For this part of the report, 8 crystals of space group P3m1 were calculated with PBEsol in VASP, and their formation energy and static permittivity are given in the table.

```
crystal	formation energy (eV/atom)	static relative permittivity
Mg6SeS5	-1.38	6.80
YAl3N4	-1.37	10.96
CaZnTeSe	-1.01	9.48
TiZnN2	-0.95	143.22
Al6AsP5	-0.55	10.70
Al3As2P	-0.47	11.19
Al2CS	-0.45	11.59
KLaZnH6	-0.30	25.98
```

At the top end, the formation energy of KLaZnH6 was −0.30 eV/atom. At the bottom end was Mg6SeS5, with a formation energy of −1.38 eV/atom. Crystals with a higher formation energy tended to have a higher static permittivity as well. This did not hold for Al3As2P and TiZnN2. The formation energy of Al3As2P was higher, −0.47 eV/atom against −0.95 eV/atom, yet its static permittivity was lower, 11.19 against 143.22.